The following table gives the band gaps for 7 crystals with the rock-salt structure. The values are results of TASK calculations run in GPAW. The crystal structures had been relaxed with PBEsol beforehand. The mean atomic mass in the table is not a calculated result but follows directly from the chemical formula.

```
crystal  band gap (eV)  mean atomic mass (u)
PbSe               1.2                 143.1
PbS                1.3                 119.6
PbTe               1.6                 167.4
BaO                3.2                  76.7
CaSe               3.3                  59.5
KI                 7.2                  83.0
KBr                7.9                  59.5
```

The crystals KBr and PbSe mark the two ends of the range in band gap, with 7.9 eV and 1.2 eV, respectively. Crystals with a larger band gap tend to have a lower mean atomic mass, although the relation is not strict. The trend does not hold for all pairs. The band gap of PbTe is larger than that of PbSe (1.6 eV against 1.2 eV), but its mean atomic mass is higher (167.4 u against 143.1 u). The 3 crystals that contain lead have a mean band gap of 1.4 eV, compared with 5.4 eV for the remaining ones. Along the series PbS 1.3 eV, PbSe 1.2 eV, PbTe 1.6 eV, in which a single element is replaced by the next one down its group, the band gap does not change monotonically.